We report the band gap, mean nearest-neighbour distance and electron affinity of 16 films with (100) faces. All values were computed with PBEsol in GPAW.

```
crystal         crystal structure    film  band gap (eV)  mean nearest-neighbour distance (Å)  electron affinity (eV)
SrTiO3(100)                I4/mcm   5.5 Å           3.16                                1.960                    2.39
ZrTiO4(100)                    C2   7.3 Å           3.13                                1.879                    4.49
Zn2SeS(100)                Pmn2_1   3.9 Å           2.95                                2.274                    3.20
KC(100)                      Immm   4.7 Å           2.85                                2.074                    0.78
Cd2SeS(100)                Pmn2_1   4.2 Å           1.98                                2.476                    3.85
Nb2O5(100)                   C2/m   6.4 Å           1.96                                1.851                    3.88
LiGaSeS(100)               Pmn2_1   9.7 Å           1.96                                2.339                    3.83
ZnPbPF(100)                P4/nmm   4.0 Å           1.44                                2.296                    3.06
In3AsN2(100)                 Imm2   3.7 Å           1.42                                2.152                    3.84
Ga3Sb2As(100)                Imm2   4.2 Å           1.10                                2.490                    3.88
MgHg2SeS2(100)              I-4m2   8.4 Å           1.07                                2.478                    4.59
TiSiO4(100)                  Cmmm  15.6 Å           0.96                                1.799                    6.57
LiCuS2(100)                  Pnnm   5.8 Å           0.94                                2.268                    5.40
BaHfTe3(100)                 Pnma  12.0 Å           0.58                                2.910                    4.50
Si3GeC2(100)                 Imm2   9.4 Å           0.51                                1.957                    4.80
TaBiTe4(100)               Pmn2_1   5.8 Å           0.32                                2.737                    4.46
```

- Crystals with a larger electron affinity tend to have a smaller band gap. The trend is not strict.
- ZrTiO4(100) and ZnPbPF(100) form an exception. ZrTiO4(100) leads in electron affinity, with 4.49 eV against 3.06 eV. Its band gap is larger nonetheless, with 3.13 eV against 1.44 eV.
- The band gap reaches its maximum of 3.16 eV for SrTiO3(100). Its minimum, 0.32 eV, belongs to TaBiTe4(100).
- Averaged over the 3 crystals that contain titanium, the band gap is 2.42 eV. The other crystals give a mean of 1.47 eV.
- ZrTiO4(100) and BaHfTe3(100) have nearly the same electron affinity, at 4.49 eV and 4.50 eV. Their band gaps differ clearly, at 3.13 eV and 0.58 eV.